Listed here are mean nearest-neighbour distance, elastic constant C13 and longitudinal speed of sound for 13 crystals of three elements. They were obtained from calculations with SevenNet 0.13.0 at the SevenNet-l3i5 level.

<table>
<tr><th>crystal</th><th>structure</th><th>mean nearest-neighbour distance (Å)</th><th>C13 (GPa)</th><th>longitudinal speed of sound (km/s)</th></tr>
<tr><td>Zr6In2Ni</td><td>P-62m</td><td>2.86</td><td>79</td><td>4.21</td></tr>
<tr><td>In2SbAs</td><td>P3m1</td><td>2.73</td><td>29</td><td>3.42</td></tr>
<tr><td>TiWC</td><td>P3m1</td><td>2.11</td><td>183</td><td>5.62</td></tr>
<tr><td>TaVN2</td><td>P-6m2</td><td>2.13</td><td>248</td><td>6.51</td></tr>
<tr><td>SrCa2As2</td><td>P-3m1</td><td>3.01</td><td>26</td><td>4.24</td></tr>
<tr><td>TaNb4Mo5</td><td>P4/mmm</td><td>2.81</td><td>190</td><td>5.28</td></tr>
<tr><td>In5As4P</td><td>R3m</td><td>2.65</td><td>31</td><td>3.95</td></tr>
<tr><td>Cs2CdF4</td><td>I4/mmm</td><td>2.48</td><td>20</td><td>3.18</td></tr>
<tr><td>Mg3Zn4O7</td><td>R3m</td><td>2.00</td><td>79</td><td>6.51</td></tr>
<tr><td>CoIrRu2</td><td>I4/mmm</td><td>2.66</td><td>251</td><td>5.43</td></tr>
<tr><td>ScTaS2</td><td>P-3m1</td><td>2.56</td><td>87</td><td>5.48</td></tr>
<tr><td>Al3CuRh</td><td>P-3m1</td><td>2.48</td><td>90</td><td>5.84</td></tr>
<tr><td>Al6AsN5</td><td>P31m</td><td>1.96</td><td>93</td><td>8.77</td></tr>
</table>

- Crystals with a larger mean nearest-neighbour distance tend to have a lower longitudinal speed of sound, though not in every case.
- The tendency does not hold for TaNb4Mo5 compared with Cs2CdF4. With a larger mean nearest-neighbour distance (2.81 Å, against 2.48 Å for Cs2CdF4), TaNb4Mo5 has a higher longitudinal speed of sound, 5.28 km/s against 3.18 km/s.
- A further exception is SrCa2As2. Its mean nearest-neighbour distance is larger than that of In2SbAs (3.01 Å against 2.73 Å), yet its longitudinal speed of sound is higher (4.24 km/s against 3.42 km/s).
- Of the crystals listed, SrCa2As2 has the largest mean nearest-neighbour distance, at 3.01 Å, and Al6AsN5 the smallest, at 1.96 Å.